We calculated the mean nearest-neighbour distance and interlayer binding energy of 11 sheets that contain selenium with MACE-MPA-0+D3(BJ) in MACE 0.3.16. The results are collected in the table below.

| crystal | form | mean nearest-neighbour distance (Å) | binding energy of the two layers (J/m²) |
|---|---|---|---|
| InSe | turned 180°, Se over Se | 2.66 | 0.163 |
| SnSe2 | turned 180°, Se over Se | 2.72 | 0.232 |
| ScSbTeSe2 | parallel, Te over Se | 2.81 | 0.256 |
| BiSbTe2Se | parallel, Te over Te | 3.01 | 0.261 |
| GaInTeSe | turned 180°, Te over a hollow | 2.64 | 0.281 |
| Ga2TeSe | parallel, Te over Ga | 2.51 | 0.343 |
| WSeS | parallel, S over Se | 2.45 | 0.346 |
| BiSbTeSe2 | parallel, Se over Te | 2.91 | 0.385 |
| InSbTe2Se | parallel, Te over In | 2.92 | 0.413 |
| Bi2Te2Se | parallel, Te over Se | 3.05 | 0.447 |
| MoSe2 | parallel, Se over Mo | 2.53 | 0.458 |

The largest mean nearest-neighbour distance in the table belongs to Bi2Te2Se (3.05 Å), and the smallest to WSeS (2.45 Å). For these crystals, the interlayer binding energy and the mean nearest-neighbour distance are not related in any obvious way.